Calculations with MS2 in VASP were carried out for 7 elemental crystals, and the resulting elastic constant C44, density and volume per atom are collected below.

| crystal | C44 (GPa) | density (g/cm³) | volume per atom (Å³) |
|---|---|---|---|
| Pd (fcc) | 64.85 | 12.093 | 14.61 |
| Mo (bcc) | 115.55 | 10.227 | 15.58 |
| W (bcc) | 155.56 | 19.399 | 15.74 |
| Te (P3_121) | 37.97 | 6.477 | 32.72 |
| Na (bcc) | 18.50 | 0.995 | 38.38 |
| V (bcc) | 17.59 | 6.436 | 13.14 |
| Cu (fcc) | 117.68 | 9.484 | 11.13 |

Values of the elastic constant C44 range from 17.59 GPa for V to 155.56 GPa for W. A general tendency is seen: as the elastic constant C44 becomes higher, the density mostly becomes higher too. One departure from this is found for Cu compared with Pd. The elastic constant C44 is higher for Cu (117.68 GPa against 64.85 GPa), but the density is lower (9.484 g/cm³ against 12.093 g/cm³).